The effective electron mass, formation energy and effective hole mass of 8 crystals of space group P2_1/m were computed at the PBEsol level with GPAW. The table below collects the results.

```json
[
  {"crystal": "AgBi2S3Br", "electron mass (mₑ)": 0.3, "formation energy (eV/atom)": -0.427, "hole mass (mₑ)": 0.5},
  {"crystal": "TlPbI2Br", "electron mass (mₑ)": 0.3, "formation energy (eV/atom)": -0.765, "hole mass (mₑ)": 0.3},
  {"crystal": "Na5InSe4", "electron mass (mₑ)": 0.2, "formation energy (eV/atom)": -0.971, "hole mass (mₑ)": 0.5},
  {"crystal": "Na5InS4", "electron mass (mₑ)": 0.3, "formation energy (eV/atom)": -1.037, "hole mass (mₑ)": 0.6},
  {"crystal": "PbSO3", "electron mass (mₑ)": 0.7, "formation energy (eV/atom)": -1.342, "hole mass (mₑ)": 2.7},
  {"crystal": "CsGeCl3", "electron mass (mₑ)": 1.3, "formation energy (eV/atom)": -1.400, "hole mass (mₑ)": 2.4},
  {"crystal": "MgSnO2", "electron mass (mₑ)": 0.6, "formation energy (eV/atom)": -1.854, "hole mass (mₑ)": 1.2},
  {"crystal": "BaTiAl2O6", "electron mass (mₑ)": 1.0, "formation energy (eV/atom)": -2.776, "hole mass (mₑ)": 1.5}
]
```

Crystals with a higher formation energy mostly had a smaller effective electron mass. Against this tendency, the effective electron mass of AgBi2S3Br (0.3 mₑ) was larger than that of Na5InSe4 (0.2 mₑ), even though its formation energy was higher (-0.427 eV/atom against -0.971 eV/atom). Averaged over the 3 crystals that contain oxygen, the formation energy was -1.991 eV/atom. For the remaining crystals the mean was -0.920 eV/atom.

The calculations did not settle whether every crystal listed can be made. Some are known only on paper.